Calculated minimum direct gaps across crystals that contain tin

Using PBEsol+U in SIESTA, we calculated the minimum direct gaps of 15 crystals that contain tin, and the results are listed below. For the record, PBE was used to relax the crystal structures before these values were calculated. For mean atomic mass, the formula is all that is needed, so this column is not a calculated property. Whether every one of these crystals can be synthesised is not something these calculations answer, and a few are purely hypothetical.

```
crystal	minimum direct gap (eV)	mean atomic mass (u)
GeSnO4 (I4_1md)	0.5	43
KLaSn2O6 (Fm-3m)	0.7	51
Ba2SrSn3O9 (P4/mmm)	0.8	57
HfSn3O8 (P2/m)	1.1	55
KScSn2O6 (Pmm2)	1.3	42
SrSn2PbO6 (Pmm2)	1.4	63
SnSiO4 (P-3m1)	1.4	35
SnPbO3 (I4/m)	1.6	75
HfSnO4 (P-4m2)	1.7	60
Ba2TiSnO6 (P4/mmm)	1.7	54
KSn2BiO6 (C2/m)	1.9	58
Ti2SnPb3O9 (P4mm)	2.2	65
Sr2TiSnO6 (I4/m)	2.8	44
Hf2TiSnO8 (P-42m)	3.2	54
Mg2SiSnO6 (R3)	3.3	29
```

The largest minimum direct gap in the table belongs to Mg2SiSnO6 (3.3 eV). The smallest minimum direct gap belongs to GeSnO4 (0.5 eV). In this table, minimum direct gap and mean atomic mass show no clear relation to each other. The 4 crystals that contain titanium have a mean minimum direct gap of 2.5 eV. The rest average 1.4 eV.